Crystals that contain germanium and their calculated estimated Vickers hardness, mean nearest-neighbour distance, Poisson's ratio and transverse speed of sound

Here we collect 17 crystals that contain germanium together with their estimated Vickers hardness, mean nearest-neighbour distance, Poisson's ratio and transverse speed of sound. Every value was calculated with PET-OMat-S, using UPET.

\begin{tabular}{lrrrr}
\hline
crystal & estimated Vickers hardness (GPa) & mean nearest-neighbour distance (Å) & Poisson's ratio & transverse speed of sound (km/s) \\
\hline
Si3Ge3N8 (R3) & 18 & 1.77 & 0.26 & 5.15 \\
Si3Ge (Cmcm) & 9 & 2.39 & 0.21 & 4.30 \\
GeSn3C2 (Imm2) & 7 & 2.29 & 0.26 & 2.74 \\
Ge13C3 (Cm) & 7 & 2.22 & 0.23 & 3.00 \\
Si6Ge3C (Cm) & 9 & 2.23 & 0.21 & 4.22 \\
Si4Ge5Sn (I-4) & 7 & 2.45 & 0.21 & 3.31 \\
Si4GeSn2C5 (Cm) & 15 & 1.98 & 0.21 & 4.57 \\
Si4GeSn (P3m1) & 7 & 2.41 & 0.23 & 3.55 \\
Si10GeC (Cm) & 9 & 2.22 & 0.24 & 4.60 \\
Si7Ge4Sn (Cm) & 7 & 2.42 & 0.22 & 3.65 \\
Si5Ge5Sn2 (P3m1) & 6 & 2.45 & 0.22 & 3.15 \\
SiGe (C2/m) & 8 & 2.40 & 0.21 & 3.72 \\
Ge3N4 (Fd-3m) & 24 & 1.94 & 0.20 & 5.01 \\
Si5Ge3Sn3C5 (R3m) & 9 & 2.09 & 0.25 & 3.60 \\
Si3Ge2Sn (P3m1) & 6 & 2.45 & 0.22 & 3.26 \\
Si4GeSn (P-1) & 7 & 2.41 & 0.23 & 3.60 \\
SiGe9 (Imm2) & 7 & 2.47 & 0.19 & 3.04 \\
\hline
\end{tabular}

The transverse speed of sound is highest for Si3Ge3N8, at 5.15 km/s, and lowest for GeSn3C2, at 2.74 km/s. If we compare two crystals, the one with the higher transverse speed of sound will in most cases also have the higher estimated Vickers hardness. Si3Ge2Sn and GeSn3C2 go against the tendency. Although the transverse speed of sound of Si3Ge2Sn is higher (3.26 km/s versus 2.74 km/s), its estimated Vickers hardness is lower than that of GeSn3C2 (6 GPa versus 7 GPa). A further exception is found for SiGe and Si5Ge3Sn3C5. The transverse speed of sound of SiGe is higher (3.72 km/s against 3.60 km/s), but its estimated Vickers hardness of 8 GPa is lower than the 9 GPa of Si5Ge3Sn3C5. The mean transverse speed of sound is 3.49 km/s for the 9 crystals that contain tin and 4.13 km/s for all the others.